The 10 crystals that contain cobalt in this table are compared by maximum zone-centre phonon frequency without LO shift, density and Young's modulus. The calculations used PET-OMat-S and were run in UPET 0.3.1.

```
crystal      structure  max. phonon at Γ, no LO shift (cm⁻¹)  density (g/cm³)  Young's modulus (GPa)
Al5Co3              Pm                                481.08              5.0                  124.6
Li2CdCo6Si3       Cmmm                                427.60              6.7                  190.6
CoAuSi2         Pmn2_1                                409.70              9.0                   80.6
Co2Ni3Si10      I4/mmm                                390.61              4.9                  134.6
Al3Co3CuPt        P4mm                                382.11              8.8                  205.0
AlCoNi            I4mm                                324.51              6.9                  162.9
Mn2Co3Ni2         I4mm                                268.80              8.9                  215.4
Co2Cu2SbAs        P4mm                                257.26              8.5                  102.7
NbCo2Rh         P4/mmm                                234.43             10.0                  315.7
Co3Pb2            R-3m                                205.69             11.5                   69.0
```

Co3Pb2 has the highest density in the table (11.5 g/cm³). The lowest density is found for Co2Ni3Si10 (4.9 g/cm³). In most of the table, where the density is higher, the maximum zone-centre phonon frequency without LO shift is lower. CoAuSi2 and AlCoNi run against this tendency. Although the density of CoAuSi2 is higher, 9.0 g/cm³ as against 6.9 g/cm³, its maximum zone-centre phonon frequency without LO shift (409.70 cm⁻¹) is higher than that of AlCoNi (324.51 cm⁻¹). Another exception is Li2CdCo6Si3. Its density of 6.7 g/cm³ is higher than the 4.9 g/cm³ of Co2Ni3Si10, yet its maximum zone-centre phonon frequency without LO shift, 427.60 cm⁻¹, is higher than that of Co2Ni3Si10 (390.61 cm⁻¹). The density hardly differs between Al3Co3CuPt and Mn2Co3Ni2, 8.8 g/cm³ against 8.9 g/cm³, whereas the maximum zone-centre phonon frequency without LO shift differs clearly, 382.11 cm⁻¹ against 268.80 cm⁻¹.